**Crystals of space group I-4m2: elastic constant C11 and density**

In the table below, 13 crystals of space group I-4m2 are listed together with their elastic constant C11 and density, which were calculated with PBEsol using GPAW 26.7.0.

```
crystal     C11 (GPa)  density (g/cm³)
ScTaSi2O8      418.89             5.44
Si2Ge          170.80             3.40
Al2InAs2N      149.54             4.85
Si2Sn          135.52             3.96
AlGa2As3       133.65             4.70
AlIn2AsP2      123.61             4.47
Zn3TeS2        118.10             4.91
Zn2HgSe2S      101.11             6.20
AlGa2Sb3        99.70             5.12
BeCd2Se3        90.74             5.45
Zn2CdTe2Se      84.49             5.76
Hg3TeS2         79.89             7.73
KMnAuS2         79.13             5.44
```

- In this set, the density is highest for Hg3TeS2 and lowest for Si2Ge, with values of 7.73 g/cm³ and 3.40 g/cm³.
- For most entries, a higher elastic constant C11 is accompanied by a lower density.
- This does not hold for ScTaSi2O8 and AlIn2AsP2. The elastic constant C11 of ScTaSi2O8 is higher (418.89 GPa against 123.61 GPa), but its density is higher (5.44 g/cm³ against 4.47 g/cm³).